The calculations cover 7 point defects in crystals that contain chlorine. They were run with SevenNet-l3i5 in SevenNet 0.13.0. The table collects the resulting defect formation energy and outward shift of the neighbours.

| crystal | crystal structure | defect | defect formation energy (eV) | mean outward shift of neighbours (Å) |
|---|---|---|---|---|
| Cs2ClF | R-3m | F vacancy, −1.2% biaxial strain in the (0001) plane, cell of 27 atoms | 3.94 | 0.20 |
| YH2Cl | P6/mmm | Cl vacancy, cell of 31 atoms | 3.51 | 0.11 |
| Na3I2Cl | P-3m1 | Na vacancy (next to 3 Cl and 3 I), cell of 23 atoms | 2.54 | 0.09 |
| LaTeCl | Pnma | Te vacancy, cell of 23 atoms | 2.36 | -0.02 |
| Cs2Tl2Cl3F3 | R3m | Cl vacancy, cell of 29 atoms | 1.12 | 0.00 |
| Li4BrCl3 | R-3m | Cl-on-Br antisite, cell of 32 atoms | -0.47 | -0.08 |
| TlCl | rock salt | Tl vacancy, cell of 31 atoms | -0.99 | 0.08 |

The defect formation energy and the outward shift of the neighbours tend to go together. A higher defect formation energy mostly comes with a larger outward shift of the neighbours. The Te vacancy in LaTeCl and the Tl vacancy in TlCl do not fit the tendency. The Te vacancy in LaTeCl has a higher defect formation energy (2.36 eV, against -0.99 eV for the Tl vacancy in TlCl). Its outward shift of the neighbours is smaller all the same (-0.02 Å, against 0.08 Å). Two conventions apply. The defects are neutral. Their energies refer to exchange of atoms with the pure elements.